Below are 12 point defects in crystals that contain silicon with their outward shift of the neighbours, maximum shift of a host atom and defect formation energy, calculated with PET-OMat-S using UPET 0.3.1.

```
crystal     crystal structure                                                                         defect  mean outward shift of neighbours (Å)  max. shift of a host atom (Å)  defect formation energy (eV)
Si5SnC6                    Cm                                     Si vacancy (site 3 of 5), cell of 23 atoms                                  0.43                           0.84                           6.3
ZrTiSi4                  Amm2                                     Si vacancy (site 4 of 4), cell of 53 atoms                                 −0.02                           0.10                           1.5
PdPt2IrSi4                 Pm              Ir-on-Pt antisite (next to 2 Pd, 2 Pt and 6 Si), cell of 32 atoms                                 −0.02                           0.05                          −0.2
Be4NiSi                 F-43m                                                   Be vacancy, cell of 23 atoms                                 −0.07                           0.09                           0.2
W3MoSi7Ge                  Pm                                     Si vacancy (site 2 of 7), cell of 23 atoms                                 −0.01                           0.11                           2.2
Ba5Si3                 P4/ncc                                    Si vacancy (next to 1 Si), cell of 31 atoms                                  0.03                           0.17                           1.3
Si6GeC3                    Cm                                     Si vacancy (site 5 of 6), cell of 29 atoms                                  0.10                           0.40                           1.5
WMo3Si4Ge4               P4mm                     Si vacancy (next to 4 Ge, 5 Mo and 1 Si), cell of 23 atoms                                 −0.01                           0.14                           1.9
CoIrSi4                  R-3m                                            Si-on-Co antisite, cell of 24 atoms                                  0.16                           0.16                           2.7
Mg4SiGe                  R-3m  Ge-on-Si antisite, +1.6% biaxial strain in the (0001) plane, cell of 24 atoms                                  0.01                           0.01                          −0.4
PdPtSi                  P-62m                           Si vacancy (next to 6 Pd and 3 Pt), cell of 26 atoms                                  0.00                           0.16                           2.5
Si5GeN8                   I-4                            N vacancy (next to 1 Ge and 2 Si), cell of 27 atoms                                 −0.05                           0.21                           3.6
```

The maximum shift of a host atom mostly goes up with the defect formation energy. The Si vacancy in W3MoSi7Ge and the Si vacancy in Ba5Si3 go against this. The Si vacancy in W3MoSi7Ge has the higher defect formation energy (2.2 eV against 1.3 eV), yet its maximum shift of a host atom is smaller (0.11 Å against 0.17 Å). The maximum shift of a host atom is largest for the Si vacancy in Si5SnC6 (0.84 Å) and smallest for the Ge-on-Si antisite in Mg4SiGe (0.01 Å).